**Volume per atom, density, maximum zone-centre phonon frequency without LO shift and formation energy of crystals that contain tin**

For this report, 7 crystals that contain tin were studied. Their volume per atom, density, maximum zone-centre phonon frequency without LO shift and formation energy, as calculated with MACE-MPA-0 in MACE 0.3.16, are shown in the table.

| crystal | structure | volume per atom (Å³) | density (g/cm³) | max. phonon at Γ, no LO shift (cm⁻¹) | formation energy (eV/atom) |
|---|---|---|---|---|---|
| Sr3Ru2SnO9 | Cmmm | 13.07 | 6.2 | 745.3 | -2.01 |
| Sn5Bi3 | R3m | 31.10 | 8.1 | 96.4 | 0.05 |
| SnAs | rock salt | 23.90 | 6.7 | 89.6 | -0.07 |
| Ba2TiSnO6 | P4mm | 14.02 | 6.4 | 681.9 | -2.78 |
| Zn3CdSiSnO8 | R3m | 11.70 | 5.9 | 721.6 | -1.73 |
| In7Cu4Sn | P-43m | 22.07 | 7.4 | 139.3 | -0.01 |
| MnFe5Ge2Sn2 | Cm | 15.08 | 7.9 | 211.6 | -0.02 |

On the whole, the maximum zone-centre phonon frequency without LO shift tends to be lower where the volume per atom is larger. Sr3Ru2SnO9 and Zn3CdSiSnO8 go against this tendency. Sr3Ru2SnO9 has the larger volume per atom of the two (13.07 Å³ against 11.70 Å³), but its maximum zone-centre phonon frequency without LO shift (745.3 cm⁻¹) is higher than that of Zn3CdSiSnO8 (721.6 cm⁻¹). The largest volume per atom is found for Sn5Bi3 and the smallest for Zn3CdSiSnO8, with values of 31.10 Å³ and 11.70 Å³.